## Computed volume per atom and maximum zone-centre phonon frequency without LO shift, crystals of space group C2/m that contain phosphorus

Included here are 13 crystals of space group C2/m that contain phosphorus, each with its volume per atom and maximum zone-centre phonon frequency without LO shift. The calculations were carried out in UPET 0.3.1 at the PET-MAD-S 1.6 level.

| crystal | volume per atom (Å³) | max. phonon at Γ, no LO shift (cm⁻¹) |
|---|---|---|
| Ba4P2ClF | 32.85 | 241.58 |
| GaIn2Sb2P | 25.98 | 464.86 |
| AlIn2Sb2P | 25.92 | 453.62 |
| LaPb2PS6 | 24.06 | 360.90 |
| In2BSb2P | 23.54 | 1021.30 |
| Ga6SbPTe4 | 23.33 | 201.43 |
| Ca4NbPS8 | 22.59 | 378.81 |
| Pb2AsPS6 | 21.25 | 281.05 |
| Ga6SbPSe4 | 20.24 | 235.07 |
| La5PN4 | 19.65 | 397.74 |
| Ga6SbPS4 | 18.70 | 260.09 |
| ScBP2 | 14.78 | 772.67 |
| Cd2P2O7 | 12.46 | 1068.37 |

Of the crystals listed, Ga6SbPTe4 has the lowest maximum zone-centre phonon frequency without LO shift (201.43 cm⁻¹) and Cd2P2O7 the highest (1068.37 cm⁻¹). Across these entries, volume per atom does not follow maximum zone-centre phonon frequency without LO shift in any obvious way. The entries Ga6SbPS4 260.09 cm⁻¹, Ga6SbPSe4 235.07 cm⁻¹, Ga6SbPTe4 201.43 cm⁻¹ differ in a single element, taken from successive rows of one group. Going down the group, the maximum zone-centre phonon frequency without LO shift decreases each time.

Not every crystal in this data set has necessarily been made. The calculations do not settle that question, and some entries are purely theoretical.